Recorded below are the formation energy and minimum direct gap of 18 crystals of four elements. Every value was calculated with WC using SIESTA.

```
crystal            formation energy (eV/atom)  minimum direct gap (eV)
Cs4NiPdAs4 (C2/m)                       -0.56                     0.55
LaLu2ScO6 (P3m1)                        -3.65                     3.69
KNaGeAs2 (Ima2)                         -0.35                     0.65
Zn2SiSnAs4 (I-4)                        -0.11                     0.46
Sr2ZrHfO6 (Amm2)                        -3.53                     3.75
Cs2GeSnBr6 (P4/m)                       -1.45                     0.36
KLaZr2O6 (Amm2)                         -3.38                     3.27
Sr2ScTaO6 (Pmm2)                        -3.46                     1.36
CaCdPF (P4/nmm)                         -1.91                     1.33
BaSrZr2O6 (Cmmm)                        -3.58                     3.28
Ba2TaBiO6 (C2/m)                        -2.71                     2.50
Al2GaAsP2 (Imm2)                        -0.50                     1.56
Ca2ZrTiO6 (I4/m)                        -3.41                     2.86
BaSrTi2O6 (Cm)                          -3.48                     2.25
Sr2MgB2S6 (C2/m)                        -1.31                     1.58
Y2SiGeO7 (Cm)                           -2.95                     4.34
KLaTi2O6 (Amm2)                         -3.29                     2.04
Mg3Cd3Se2S4 (Cm)                        -1.06                     0.66
```

Of the crystals in the table, Y2SiGeO7 has the largest minimum direct gap, at 4.34 eV, and Cs2GeSnBr6 the smallest, at 0.36 eV. The minimum direct gap and the formation energy broadly run against each other: crystals whose minimum direct gap is larger mostly have a lower formation energy. An exception is Ba2TaBiO6: its minimum direct gap is larger than that of Sr2ScTaO6 (2.50 eV against 1.36 eV), yet its formation energy is higher (-2.71 eV/atom against -3.46 eV/atom). For the 10 crystals that contain oxygen, the mean minimum direct gap comes to 2.93 eV. The remaining crystals average 0.89 eV.